Density of states near the Fermi level, volume per atom, density and formation energy of crystals of space group Cmcm that contain germanium

So what we're looking at is density of states near the Fermi level, volume per atom, density and formation energy for 8 crystals of space group Cmcm that contain germanium, all calculated with PBEsol in GPAW.

| crystal | DOS within 0.2 eV of the Fermi level (states/eV per atom) | volume per atom (Å³) | density (g/cm³) | formation energy (eV/atom) |
|---|---|---|---|---|
| ScGe | 0.502 | 18.59 | 5.3 | −0.91 |
| Pt3Ge2 | 0.399 | 15.98 | 15.2 | −0.46 |
| WSiGe | 0.156 | 14.17 | 11.1 | −0.22 |
| BaGe | 0.338 | 31.90 | 5.5 | −0.64 |
| HfGe2 | 0.268 | 17.47 | 10.3 | −0.57 |
| TiGe2 | 0.319 | 15.71 | 6.8 | −0.51 |
| ZrGe2 | 0.251 | 17.73 | 7.4 | −0.71 |
| CsGe | 0.631 | 38.30 | 4.5 | −0.12 |

For density of states near the Fermi level, the two ends are CsGe at 0.631 states/eV per atom and WSiGe at 0.156 states/eV per atom. Now compare volume per atom with density of states near the Fermi level: crystals with a larger volume per atom mostly have a higher density of states near the Fermi level too. If you compare ZrGe2 with Pt3Ge2, it goes against the trend. ZrGe2 has the larger volume per atom (17.73 Å³ against 15.98 Å³), and still its density of states near the Fermi level (0.251 states/eV per atom) is lower than that of Pt3Ge2 (0.399 states/eV per atom). In the series TiGe2 0.319 states/eV per atom, ZrGe2 0.251 states/eV per atom, HfGe2 0.268 states/eV per atom, one element is swapped for the next one down its group, but the density of states near the Fermi level doesn't follow a steady direction.